Films that contain oxygen: ionisation energy, mean nearest-neighbour distance and surface energy

This table lists the ionisation energy, mean nearest-neighbour distance and surface energy of 19 films that contain oxygen, as calculated with PBEsol in Quantum ESPRESSO 7.5.

```
crystal         crystal structure    film  ionisation energy (eV)  mean nearest-neighbour distance (Å)  surface energy (J/m²)
HfO2(010)                  P2_1/c   7.8 Å                   3.742                                2.008                  2.710
Ge2N2O(110)                Cmc2_1   9.8 Å                   6.613                                1.777                  1.394
SnO2(100)                P4_2/mnm   7.2 Å                   8.009                                2.029                  1.276
MgTiO3(0001)                  R-3   4.6 Å                   5.027                                1.899                  1.158
MgZn3O4(010)                   Cm   8.1 Å                   5.915                                1.919                  1.141
Sr2TiSnO6(100)               I4/m  11.2 Å                   6.333                                2.043                  1.124
HfSnO4(100)                  Cmmm  13.5 Å                   7.519                                2.021                  1.028
TiO2(010)                    Pbcn   8.2 Å                   7.192                                1.835                  1.004
LaCO(010)                    C2/m   7.9 Å                   4.540                                1.936                  0.857
ZrTiO4(010)                P2_1/m   7.2 Å                   7.141                                1.895                  0.752
Mg2CdO3(010)                 Immm   8.9 Å                   5.019                                2.141                  0.746
Nb2O5(010)                   Pmmn  12.9 Å                   5.819                                1.864                  0.724
YVPb2O6(010)                 Amm2   9.3 Å                   6.104                                1.973                  0.664
HfTiO4(100)                Pmn2_1   3.9 Å                   7.617                                1.834                  0.495
Li2MnO2(0001)               P-3m1  15.7 Å                   1.738                                1.994                  0.473
PbSO3(010)                 P2_1/m  10.6 Å                   6.133                                1.726                  0.355
CsNa3O2(100)                 C2/m  13.4 Å                   2.836                                2.365                  0.236
CO2(100)                 P4_12_12   8.1 Å                   8.323                                1.307                  0.142
AgIO4(100)                  I-42m  13.0 Å                   6.739                                1.893                  0.125
```

Mean nearest-neighbour distance shows no clear dependence on surface energy here. Averaged over the 3 crystals that contain hafnium, the surface energy is 1.411 J/m². For the rest it is 0.761 J/m². The highest surface energy in the table belongs to HfO2(010) (2.710 J/m²), the lowest to AgIO4(100) (0.125 J/m²).